Computed density of states near the Fermi level and volume per atom of selected crystals of space group P-6m2

Listed below are the density of states near the Fermi level and volume per atom of 10 crystals of space group P-6m2. All values were obtained from PBEsol calculations in Quantum ESPRESSO.

```
crystal    DOS within 0.2 eV of the Fermi level (states/eV per atom)  volume per atom (Å³)
NiIr5                                                          1.257                  13.6
In2Ni3Pd                                                       0.861                  15.8
Mn6PdRu                                                        1.091                  11.3
TaPbSe2                                                        0.415                  23.7
HfNbC2                                                         0.491                  11.6
Na6GeSe                                                        0.277                  26.5
Ni2CuSn                                                        0.559                  14.8
Ti4AlPbC2                                                      0.346                  14.4
Zn2PF                                                          0.096                  16.4
Ni2Pd                                                          1.955                  12.1
```

The largest volume per atom in the table is found for Na6GeSe, with 26.5 Å³. The smallest volume per atom is that of Mn6PdRu, with 11.3 Å³. A higher density of states near the Fermi level is mostly accompanied by a smaller volume per atom in this table. Although the density of states near the Fermi level of NiIr5 (1.257 states/eV per atom) is higher than that of HfNbC2 (0.491 states/eV per atom), the volume per atom of NiIr5 (13.6 Å³) is larger than that of HfNbC2 (11.6 Å³).